For this exercise we computed the formation energy and mean nearest-neighbour distance of 6 crystals of the Cu3Au type that contain titanium with r2SCAN+rVV10, using VASP 6.6.1, and collected the results in the following table. The mean atomic mass in the table is not a result of the calculations, since it follows directly from the chemical formula.

```
crystal,formation energy (eV/atom),mean nearest-neighbour distance (Å),mean atomic mass (u)
MgTi3,0.175,2.9292,41.98
Ti3Cu,0.036,2.7932,51.79
Ti3Ag,0.112,2.8760,62.87
Ti3Au,-0.268,2.8593,85.14
TiPd3,-0.669,2.7473,91.78
TiPt3,-0.922,2.7685,158.28
```

The mean nearest-neighbour distance ranges from 2.7473 Å for TiPd3 up to 2.9292 Å for MgTi3. Crystals with a larger mean nearest-neighbour distance tend to have a higher formation energy as well. Not every pair follows the trend. Compare Ti3Au and Ti3Cu: the mean nearest-neighbour distance is 2.8593 Å for Ti3Au and 2.7932 Å for Ti3Cu, while the formation energy is -0.268 eV/atom and 0.036 eV/atom, so here the formation energy is lower for the crystal whose mean nearest-neighbour distance is larger.